Listed below are the surface energy and mean nearest-neighbour distance of 19 films with (111) faces. All values were obtained from PET-OMat-S calculations in UPET 0.3.1.

<table>
<tr><th>crystal</th><th>crystal structure</th><th>film</th><th>surface energy (J/m²)</th><th>mean nearest-neighbour distance (Å)</th></tr>
<tr><td>Ag2O(111)</td><td>Pn-3m</td><td>8.1 Å</td><td>0.472</td><td>2.08</td></tr>
<tr><td>Al3Co(111)</td><td>Cu3Au type</td><td>6.5 Å</td><td>0.888</td><td>2.59</td></tr>
<tr><td>GaFe3(111)</td><td>Cu3Au type</td><td>4.2 Å</td><td>1.780</td><td>2.47</td></tr>
<tr><td>Ti(111)</td><td>fcc</td><td>19.0 Å</td><td>1.569</td><td>2.85</td></tr>
<tr><td>CuAu3(111)</td><td>Cu3Au type</td><td>9.2 Å</td><td>0.792</td><td>2.79</td></tr>
<tr><td>SrF2(111)</td><td>fluorite</td><td>6.8 Å</td><td>0.355</td><td>2.50</td></tr>
<tr><td>LaB6(111)</td><td>Pm-3m</td><td>7.2 Å</td><td>1.597</td><td>1.83</td></tr>
<tr><td>Ni(111)</td><td>fcc</td><td>18.0 Å</td><td>2.043</td><td>2.47</td></tr>
<tr><td>Mo(111)</td><td>bcc</td><td>6.4 Å</td><td>3.044</td><td>2.60</td></tr>
<tr><td>NiW3(111)</td><td>Cu3Au type</td><td>11.2 Å</td><td>2.721</td><td>2.71</td></tr>
<tr><td>AlCu3(111)</td><td>Cu3Au type</td><td>8.5 Å</td><td>1.324</td><td>2.58</td></tr>
<tr><td>ZrIr3(111)</td><td>Cu3Au type</td><td>11.5 Å</td><td>2.127</td><td>2.76</td></tr>
<tr><td>Mn8N(111)</td><td>Fm-3m</td><td>12.4 Å</td><td>2.591</td><td>2.03</td></tr>
<tr><td>Al2Pt(111)</td><td>antifluorite</td><td>13.6 Å</td><td>1.056</td><td>2.54</td></tr>
<tr><td>NiCu3(111)</td><td>Cu3Au type</td><td>4.1 Å</td><td>1.616</td><td>2.45</td></tr>
<tr><td>Rb2S(111)</td><td>antifluorite</td><td>18.1 Å</td><td>0.145</td><td>3.40</td></tr>
<tr><td>Cu3Pd(111)</td><td>Cu3Au type</td><td>4.3 Å</td><td>1.428</td><td>2.57</td></tr>
<tr><td>Cu3Pt(111)</td><td>Cu3Au type</td><td>4.2 Å</td><td>1.504</td><td>2.56</td></tr>
<tr><td>Th3Na(111)</td><td>Cu3Au type</td><td>8.6 Å</td><td>0.757</td><td>3.46</td></tr>
</table>

Th3Na(111) has the largest mean nearest-neighbour distance of all entries, 3.46 Å, while LaB6(111) has the smallest mean nearest-neighbour distance, 1.83 Å. Within this table, the mean nearest-neighbour distance cannot be inferred from the surface energy. The two show no clear trend. For Ti(111) and LaB6(111), the surface energy differs only slightly (1.569 J/m² against 1.597 J/m²), whereas the mean nearest-neighbour distance differs considerably (2.85 Å against 1.83 Å).